### Mean nearest-neighbour distance, formation energy and density of crystals of space group I4/mcm

This table gives mean nearest-neighbour distance, formation energy and density for 11 crystals of space group I4/mcm. The values are not measured. They were calculated with SevenNet-l3i5+D3(BJ), using SevenNet 0.13.0. Unlike the other columns, the mean atomic mass is fixed by the formula and needs no calculation.

```
crystal   mean nearest-neighbour distance (Å)  formation energy (eV/atom)  density (g/cm³)  mean atomic mass (u)
CaTiO3                                   2.05                     -3.2197              4.0                 27.19
CaSnO3                                   2.14                     -2.3045              5.4                 41.36
LaAlO3                                   2.03                     -3.4334              6.5                 42.78
SrZrO3                                   2.21                     -3.3197              5.3                 45.37
BaZrO3                                   2.27                     -3.3205              6.1                 55.31
SrHfO3                                   2.18                     -3.4876              7.6                 62.82
Cs3MgCl5                                 2.85                     -2.1146              3.2                 66.70
Cs3NiCl5                                 2.77                     -1.6415              3.5                 70.52
Cs3ZnCl5                                 2.82                     -1.9061              3.5                 71.26
Cs3CdCl5                                 2.93                     -1.8495              3.6                 76.49
BaPbO3                                   2.31                     -1.8045              8.1                 78.51
```

Cs3CdCl5 has the largest mean nearest-neighbour distance, 2.93 Å. LaAlO3 has the smallest, 2.03 Å. In general, the mean nearest-neighbour distance is larger where the mean atomic mass is higher, although there are exceptions. The tendency does not hold for BaPbO3 and Cs3MgCl5. For BaPbO3, the mean atomic mass is 78.51 u and the mean nearest-neighbour distance is 2.31 Å. For Cs3MgCl5, they are 66.70 u and 2.85 Å. So BaPbO3 has the higher mean atomic mass but the smaller mean nearest-neighbour distance.